The volume per atom and Fermi velocity shown here for 11 crystals of space group R-3m come from AM05 calculations run in VASP.

| crystal | volume per atom (Å³) | mean Fermi velocity (×10⁵ m/s) |
|---|---|---|
| Cd2SeS | 21.190 | 3.11 |
| GaInP2 | 18.277 | 7.04 |
| CoNiSe2 | 17.035 | 1.96 |
| AuPd | 15.666 | 4.89 |
| Nb2AlC | 14.644 | 4.13 |
| PdIrO2 | 12.408 | 3.19 |
| CoIr | 12.334 | 3.99 |
| FeRu | 11.948 | 3.76 |
| PdRhO2 | 11.795 | 5.19 |
| TaNbC2 | 11.019 | 7.49 |
| FeCoNi2 | 10.530 | 3.02 |

In this table, the volume per atom and the Fermi velocity don't seem to be related in any clear way. Among these, TaNbC2 has the highest Fermi velocity (7.49 ×10⁵ m/s) and CoNiSe2 has the lowest Fermi velocity (1.96 ×10⁵ m/s). The mean Fermi velocity is 2.99 ×10⁵ m/s across the 3 crystals that contain cobalt, compared with 4.85 ×10⁵ m/s across the others.